## Crystals of space group P3m1: elastic constant C33, elastic constant C12, volume per atom and elastic constant C13

The table below lists the elastic constant C33, elastic constant C12, volume per atom and elastic constant C13 of 11 crystals of space group P3m1. All values were calculated with MACE-MPA-0 in MACE.

<table>
<tr><th>crystal</th><th>C33 (GPa)</th><th>C12 (GPa)</th><th>volume per atom (Å³)</th><th>C13 (GPa)</th></tr>
<tr><td>LiInTeSe</td><td>49.77</td><td>36.5</td><td>24.689</td><td>12.46</td></tr>
<tr><td>Zn3PbS4</td><td>99.69</td><td>39.6</td><td>23.248</td><td>25.87</td></tr>
<tr><td>TaWMo2C4</td><td>724.70</td><td>257.3</td><td>10.598</td><td>266.38</td></tr>
<tr><td>CrCoTeSe</td><td>106.51</td><td>63.0</td><td>18.265</td><td>53.35</td></tr>
<tr><td>Be2Cd4Se3S3</td><td>121.37</td><td>45.4</td><td>23.797</td><td>37.90</td></tr>
<tr><td>TiVC</td><td>379.59</td><td>115.7</td><td>11.934</td><td>130.05</td></tr>
<tr><td>ZrCrSiN3</td><td>299.62</td><td>182.3</td><td>9.570</td><td>119.67</td></tr>
<tr><td>Mg8Hg4Te7Se4S</td><td>59.17</td><td>28.5</td><td>32.438</td><td>21.92</td></tr>
<tr><td>CoNiRuSi6</td><td>251.18</td><td>138.3</td><td>13.817</td><td>142.09</td></tr>
<tr><td>ScAl2InN4</td><td>272.42</td><td>110.2</td><td>12.828</td><td>101.89</td></tr>
<tr><td>Mg4TeSe2S</td><td>69.14</td><td>38.2</td><td>27.869</td><td>32.06</td></tr>
</table>

Crystals with a larger volume per atom tend to have a lower elastic constant C12, though the trend has exceptions. There are exceptions, TaWMo2C4 among them. Its volume per atom (10.598 Å³) is larger than that of ZrCrSiN3 (9.570 Å³), while its elastic constant C12 (257.3 GPa) is higher than that of ZrCrSiN3 (182.3 GPa). Of all entries, Mg8Hg4Te7Se4S has the largest volume per atom (32.438 Å³) and ZrCrSiN3 has the smallest volume per atom (9.570 Å³).